Listed are 6 crystals of space group I4_1/a that contain oxygen with their density, effective electron mass, minimum direct gap and formation energy, each calculated with PBE in VASP.

| crystal | density (g/cm³) | electron mass (mₑ) | minimum direct gap (eV) | formation energy (eV/atom) |
|---|---|---|---|---|
| NaIO4 | 3.94 | 0.541 | 1.9 | −0.67 |
| MgCu2O4 | 5.11 | 2.471 | 0.6 | −1.10 |
| BiSbO4 | 7.76 | 0.751 | 2.3 | −1.29 |
| BiVO4 | 6.84 | 1.128 | 2.2 | −1.98 |
| TaBiO4 | 9.09 | 1.171 | 3.6 | −2.20 |
| ScTaO4 | 7.16 | 1.686 | 4.0 | −3.13 |

Where the minimum direct gap is larger, the density is mostly higher too. A counterexample is NaIO4, whose minimum direct gap of 1.9 eV is larger than the 0.6 eV of MgCu2O4, while its density, 3.94 g/cm³, is lower than the 5.11 g/cm³ found for MgCu2O4. At the extremes of density stand TaBiO4 with 9.09 g/cm³ and NaIO4 with 3.94 g/cm³.